Below are 6 films with (100) faces. The surface energy and mean nearest-neighbour distance in the table come from MACE-MPA-0 calculations run in MACE 0.3.16.

```
crystal         crystal structure    film  surface energy (J/m²)  mean nearest-neighbour distance (Å)
LaTaSi2O8(100)              I-4m2  10.3 Å                   0.44                                 1.74
BaIrGe(100)                P4/nmm   8.4 Å                   0.62                                 2.70
AlCuRu2(100)               Pmn2_1   4.3 Å                   1.63                                 2.55
Rh2Ru5(100)                  C2/m   8.8 Å                   2.62                                 2.60
LaZnNiSi(100)                Cmmm   6.2 Å                   1.15                                 2.57
CoNiSi2(100)                 P2_1  13.2 Å                   1.96                                 2.29
```

LaTaSi2O8(100) sits at the low end with a surface energy of 0.44 J/m², and Rh2Ru5(100) at the high end with 2.62 J/m². I could not find a consistent link between the mean nearest-neighbour distance and the surface energy in these data. Rh2Ru5(100) and LaZnNiSi(100) have nearly the same mean nearest-neighbour distance (2.60 Å and 2.57 Å), but clearly different surface energies: 2.62 J/m² and 1.15 J/m².